For 12 crystals that contain phosphorus, the table gives the band gap, density and volume per atom as calculated with revPBE+D3(BJ) in SIESTA. Mean atomic masses are obtained from the formulas, independently of any calculation.

```
crystal     structure  band gap (eV)  mean atomic mass (u)  density (g/cm³)  volume per atom (Å³)
Al2AsP          P-4m2          1.203                  40.0             3.12                21.290
In3SbP2          P3m1          0.000                  88.0             5.12                28.537
In4SbP3         P-43m          0.184                  84.2             5.04                27.737
AlP       zinc blende          1.576                  29.0             2.41                19.970
In3SbAsP         Imm2          0.000                  95.4             5.36                29.537
In2SbP          P-4m2          0.000                  95.6             5.29                30.033
InP       zinc blende          0.874                  72.9             4.73                25.603
Ga3AsP2          P3m1          1.377                  57.7             4.52                21.192
Ga3SbP2          P3m1          0.000                  65.5             4.73                22.995
Ga3SbAsP         Imm2          0.451                  72.8             5.05                23.928
In4Sb3P         P-43m          0.000                 106.9             5.48                32.432
In3AsP2          P3m1          0.410                  80.2             5.01                26.568
```

Of the crystals in the table, 7 contain antimony. Their mean band gap is 0.091 eV, against 1.088 eV for the remaining ones. Crystals with a higher density mostly have a smaller band gap. Compare Ga3SbAsP with Ga3SbP2: the density is 5.05 g/cm³ and 4.73 g/cm³, so Ga3SbAsP has the higher density. The band gap of Ga3SbAsP (0.451 eV) is nevertheless larger than that of Ga3SbP2 (0.000 eV). revPBE+D3(BJ) tends to give band gaps below the measured ones.